Calculated elastic constant C12, elastic constant C44 and maximum zone-centre phonon frequency without LO shift of crystals that contain magnesium

The following 8 crystals that contain magnesium were calculated with HISS, using the unnamed plane-wave code. For each crystal the table shows the elastic constant C12, elastic constant C44 and maximum zone-centre phonon frequency without LO shift.

```
crystal             C12 (GPa)  C44 (GPa)  max. phonon at Γ, no LO shift (cm⁻¹)
Mg2Sc6O (Fm-3m)            48       66.8                                334.31
Mg2Sc6C (Fm-3m)            48       71.5                                501.69
Mg2AlAgSe4 (I-42m)         47       26.6                                367.94
Mg2Sc6N (Fm-3m)            46       68.2                                387.83
BaMgSi3 (I-4m2)            40       12.4                                341.33
Mg2GaAgTe4 (I-42m)         35       21.4                                263.30
BaMgGa3 (I-4m2)            31       49.4                                231.85
BaMgAl3 (I-4m2)            28       51.8                                323.04
```

Crystals with a higher elastic constant C12 mostly have a higher maximum zone-centre phonon frequency without LO shift as well, though this is a tendency and not a strict rule. The trend does not hold for Mg2Sc6O and Mg2Sc6N. The elastic constant C12 is 48 GPa for Mg2Sc6O and 46 GPa for Mg2Sc6N, while the maximum zone-centre phonon frequency without LO shift is 334.31 cm⁻¹ and 387.83 cm⁻¹ respectively, so the maximum zone-centre phonon frequency without LO shift of Mg2Sc6O is lower. Of the crystals in the table, 3 contain scandium. Their mean maximum zone-centre phonon frequency without LO shift is 407.94 cm⁻¹, while the others average 305.49 cm⁻¹.